The electron affinity and band gap of films that contain zinc

Here are 9 films that contain zinc, each with its electron affinity and band gap as calculated using PBE in GPAW. Before any of these values were calculated, the structures were relaxed using r2SCAN.

```
crystal	crystal structure	film	electron affinity (eV)	band gap (eV)
ZnCdTeSe(11-20)	R3m	8.6 Å	4.0	1.50
ZnSiP2(110)	I-42d	3.8 Å	4.3	1.51
ZnCd2Te3(100)	Imm2	8.9 Å	3.7	1.60
Zn2SnO4(010)	Pbam	4.9 Å	4.4	1.66
Zn2TeSe(11-20)	R3m	8.3 Å	3.7	1.75
ZnCdSe2(11-20)	P3m1	8.2 Å	4.0	1.82
ZnS(001)	P4_2/mnm	7.6 Å	3.5	2.66
Zn2BeSeS2(010)	Imm2	11.1 Å	3.2	2.67
ZnCdTe2(11-20)	P3m1	4.4 Å	2.9	2.68
```

A larger electron affinity tends to go with a smaller band gap in this table. One pair that breaks the pattern is Zn2SnO4(010) and ZnCdTeSe(11-20). Although Zn2SnO4(010) has a larger electron affinity (4.4 eV, compared with 4.0 eV for ZnCdTeSe(11-20)), its band gap is larger (1.66 eV, compared with 1.50 eV). ZnCdSe2(11-20) and ZnCd2Te3(100) break the pattern too: ZnCdSe2(11-20) has the larger electron affinity (4.0 eV against 3.7 eV), yet its band gap, at 1.82 eV, is larger than that of ZnCd2Te3(100) (1.60 eV).